### Table of maximum zone-centre phonon frequency without LO shift, minimum optical phonon frequency, volume per atom and bulk modulus for crystals of three elements

We calculated the maximum zone-centre phonon frequency without LO shift, minimum optical phonon frequency, volume per atom and bulk modulus of 6 crystals of three elements with PBE as implemented in VASP, and the values are collected in the table.

| crystal | max. phonon at Γ, no LO shift (cm⁻¹) | min. optical phonon at Γ (cm⁻¹) | volume per atom (Å³) | bulk modulus (GPa) |
|---|---|---|---|---|
| HfTa2C3 (P-3m1) | 643.52 | 101.88 | 11.6 | 294.17 |
| Al3PN2 (P3m1) | 688.53 | 119.32 | 13.5 | 124.45 |
| AlGaBi2 (P3m1) | 266.63 | 26.17 | 33.4 | 36.98 |
| Ti4SeS7 (R3m) | 370.91 | 43.57 | 20.1 | 43.88 |
| Zr3HfO8 (P2) | 748.14 | 117.72 | 12.7 | 165.70 |
| Al5InP6 (P31m) | 434.86 | 85.68 | 21.7 | 78.58 |

- When the crystals were compared pairwise, the one with the higher bulk modulus usually had the smaller volume per atom.
- For Al5InP6 and Ti4SeS7, the relation was reversed: Al5InP6 had the higher bulk modulus (78.58 GPa, compared with 43.88 GPa), yet its volume per atom (21.7 Å³) was larger than that of Ti4SeS7 (20.1 Å³).
- With 33.4 Å³, AlGaBi2 showed the largest volume per atom of all entries. At the other end, the volume per atom of HfTa2C3 was 11.6 Å³.